## Values of density and band gap across crystals of space group R3m that contain iodine

What follows are 12 crystals of space group R3m that contain iodine with their density and band gap. Every value comes from our own PBEsol calculations in GPAW.

```
crystal      density (g/cm³)  band gap (eV)
Li2IBr                 3.224          3.929
K2SI3Br3               4.024          0.512
KIO3                   4.160          1.680
NaInPI                 4.560          0.786
Cs2Tl2I3Cl3            4.835          0.535
ZnCdAsI                5.221          0.000
SrZrPI                 5.313          0.000
Ag2IBr                 5.576          0.881
BaZrPI                 5.711          0.000
InAgPI                 6.633          0.000
AgBiPI                 7.646          0.000
AuBiPI                 8.376          0.000
```

No crystal in the table has a density above that of AuBiPI (8.376 g/cm³) or below that of Li2IBr (3.224 g/cm³). On the whole, the band gap goes down as the density goes up. Expect some exceptions. Take Ag2IBr (density 5.576 g/cm³, band gap 0.881 eV) and K2SI3Br3 (density 4.024 g/cm³, band gap 0.512 eV). The first has the higher density, but its band gap is larger, which goes against the trend. For the 6 entries that contain phosphorus, the mean density comes to 6.373 g/cm³. For all other entries it is 4.507 g/cm³.